## Calculated density and lattice parameter a for crystals of space group P4/nmm that contain cobalt

Listed here are 6 crystals of space group P4/nmm that contain cobalt with their density and lattice parameter a. These are calculated values, obtained with SevenNet-l3i5 in SevenNet, not measurements. The mean atomic mass is not a result of the calculations. It follows directly from the chemical formula.

```
crystal	mean atomic mass (u)	density (g/cm³)	a (Å)
TiCo	53.4	6.506	3.13
LiCoAs	46.9	5.413	3.75
AlFe2Co4Si	50.3	7.351	4.04
AlGaFe2Co4	55.5	7.884	4.04
ZnAlFe2Co4	55.0	7.760	4.05
AlInFe2Co4	61.2	8.138	4.11
```

The lattice parameter a ranges from 3.13 Å for TiCo to 4.11 Å for AlInFe2Co4. The lattice parameter a and the density tend to go together here. Where the lattice parameter a is larger, the density is mostly higher as well. One exception is LiCoAs. Its lattice parameter a is larger than that of TiCo (3.75 Å against 3.13 Å), yet its density is lower (5.413 g/cm³ against 6.506 g/cm³).